# Crystals that contain tantalum: calculated elastic constant C11 and Fermi velocity

Table 1 lists the elastic constant C11 and Fermi velocity of 12 crystals that contain tantalum. I calculated all values with PBEsol in the unnamed plane-wave code.

```
crystal    structure  C11 (GPa)  mean Fermi velocity (×10⁵ m/s)
TaNbN           P3m1     462.10                            6.37
YTaC2           R-3m     433.89                            5.67
TaRh3     Cu3Au type     457.78                            5.36
TaVC2           R-3m     622.75                            4.98
TaRu          P4/mmm     413.43                            4.97
TaVN            P3m1     487.17                            4.76
TaAlPt2       P4/mmm     281.62                            4.58
TiTaRhRu        P4mm     404.35                            3.77
Ti2TaW         F-43m     237.81                            3.64
Ta2CuW        P4/mmm     323.42                            3.19
TaRhWMo        F-43m     341.11                            3.15
TiTaCu2      Heusler     187.69                            2.08
```

On the whole, the Fermi velocity rises with the elastic constant C11: where the elastic constant C11 is higher, the Fermi velocity is mostly higher too. The trend breaks down for TaVN relative to YTaC2. Its elastic constant C11 is higher, at 487.17 GPa against 433.89 GPa, but its Fermi velocity is lower, at 4.76 ×10⁵ m/s against 5.67 ×10⁵ m/s. Of the crystals in the table, TaVC2 has the highest elastic constant C11, 622.75 GPa, and TiTaCu2 has the lowest, 187.69 GPa.